Mean nearest-neighbour distance and surface energy of films that contain aluminium

Here we list mean nearest-neighbour distance and surface energy for 10 films that contain aluminium. The calculations used PET-OMAD-S and were run in UPET.

```
crystal           crystal structure    film  mean nearest-neighbour distance (Å)  surface energy (J/m²)
AlGaSbAs(11-20)                 R3m   4.2 Å                                 2.47                    0.5
Al3Sn(100)                   I4/mmm   8.5 Å                                 2.89                    0.7
Al2GaInP4(11-20)                R3m   3.9 Å                                 2.32                    0.7
Al2O3(100)                     C2/m  17.2 Å                                 1.79                    0.7
Al2In3P5(11-20)                 R3m   6.1 Å                                 2.41                    0.8
Sc2AlN3(001)                 I4/mmm   6.5 Å                                 2.05                    1.1
AlCuRu(110)            half-Heusler   7.9 Å                                 2.43                    1.6
ZrAl3(100)                   I4/mmm   5.9 Å                                 2.74                    1.8
Ta2AlCu(110)                   Pmmm   6.9 Å                                 2.73                    2.1
LiAlO2(11-20)                  R-3m  11.2 Å                                 1.90                    2.2
```

LiAlO2(11-20) has the highest surface energy in the table, 2.2 J/m². AlGaSbAs(11-20) has the lowest surface energy, 0.5 J/m². Knowing the mean nearest-neighbour distance of a crystal here does not help predict its surface energy.